# Table of shear modulus, transverse speed of sound, volume per atom and bulk modulus: crystals of space group P3m1

Using VASP, the shear modulus, transverse speed of sound, volume per atom and bulk modulus of 9 crystals of space group P3m1 were calculated with PBEsol. The results are set out in the table below.

```
crystal,shear modulus (GPa),transverse speed of sound (km/s),volume per atom (Å³),bulk modulus (GPa)
InCu2Au,25.0,1.5,15.727,118.5
MgZn2TeSe2,19.9,2.0,25.581,52.7
AlIn5As3N3,31.5,2.3,20.417,81.6
Zn3TeS2,29.7,2.5,21.993,65.9
MgGeSnS3,38.9,3.0,20.256,70.3
ZnSnN2,60.1,3.0,13.525,141.0
ZrNbN,98.3,3.6,14.559,212.6
WPN,150.3,3.8,12.168,261.6
AlB3AsP3,90.9,5.2,14.041,125.1
```

The transverse speed of sound ranges from 1.5 km/s for InCu2Au to 5.2 km/s for AlB3AsP3. By and large, transverse speed of sound and shear modulus rise together in this table, with a higher transverse speed of sound usually meaning a higher shear modulus. An exception is MgZn2TeSe2: its transverse speed of sound is higher than that of InCu2Au (2.0 km/s against 1.5 km/s), yet its shear modulus is lower (19.9 GPa against 25.0 GPa).